### A survey of crystals that contain titanium by calculated elastic constant C13 and bulk modulus

In what follows, 15 crystals that contain titanium are compared by their elastic constant C13 and bulk modulus, all calculated with PBE in SIESTA.

| crystal | C13 (GPa) | bulk modulus (GPa) |
|---|---|---|
| Ti4TeSe3 (P-6m2) | 85 | 105.89 |
| TiAl6W (P4/mmm) | 53 | 124.03 |
| TiH2 (I4/mmm) | 121 | 140.68 |
| TiSiC2 (P3m1) | 122 | 174.23 |
| Ti2PI (P-6m2) | 41 | 80.99 |
| TiSiC2 (R3m) | 92 | 178.05 |
| TiN (NiAs type) | 113 | 276.06 |
| TiMoSi2 (P-6m2) | 142 | 158.69 |
| Hf2TiCN2 (P-3m1) | 145 | 253.19 |
| Ti2Al3 (R-3m) | 54 | 96.32 |
| Ti4P2IBr (P-6m2) | 45 | 83.54 |
| Ti2SnPbO6 (R-3) | 46 | 91.97 |
| HfTiC2 (P4/mmm) | 107 | 240.59 |
| TiAlIrRu (P4mm) | 137 | 218.46 |
| HfTiN2 (P4/mmm) | 109 | 262.53 |

Across the table, the elastic constant C13 is highest for Hf2TiCN2 (145 GPa) and lowest for Ti2PI (41 GPa). As a rule, the elastic constant C13 tends to be higher where the bulk modulus is higher.

An exception appears with HfTiN2 and TiMoSi2. Although HfTiN2 has the higher bulk modulus (262.53 GPa against 158.69 GPa), its elastic constant C13 of 109 GPa is lower than the 142 GPa of TiMoSi2. Averaged over the 3 crystals that contain nitrogen, the elastic constant C13 comes to 122 GPa, while the others average 87 GPa.